Calculated Young's modulus and mean nearest-neighbour distance for crystals that contain oxygen

Using SevenNet 0.13.0 at the SevenNet-0 level, we computed the Young's modulus and mean nearest-neighbour distance of 17 crystals that contain oxygen. The table collects these results.

```
crystal	structure	Young's modulus (GPa)	mean nearest-neighbour distance (Å)
TiPbTeO2	P4/mmm	80	2.358
NaLaSn2O6	P4/mmm	173	2.197
Ba2NbAlO6	Fm-3m	205	2.172
KMg4AsO3	P-6m2	54	2.168
TiNbPb2O6	P4/mmm	183	2.162
ZrHfPb2O6	R3m	135	2.131
Mg4CdO5	Immm	185	2.118
Sr2NbAlO6	P4/mmm	244	2.105
Na2VNiO4	C2/m	132	2.075
ZnCd2CuO4	Pm	54	2.040
Zn4CdO5	Cm	90	2.023
HfTiNb2O8	Pm	181	2.016
Y4TaNb2SbO16	C2	152	1.988
LuTaO4	C2/m	125	1.974
ScHO2	Pnma	135	1.459
CrHO2	Pnma	165	1.402
NaH6SO6F	R3	41	1.173
```

In this table the mean nearest-neighbour distance and the Young's modulus show no clear relation to each other. Although NaLaSn2O6 and KMg4AsO3 agree closely in mean nearest-neighbour distance (2.197 Å and 2.168 Å), the Young's modulus of NaLaSn2O6 is 173 GPa and that of KMg4AsO3 is 54 GPa. The Young's modulus ranges from 41 GPa for NaH6SO6F to 244 GPa for Sr2NbAlO6.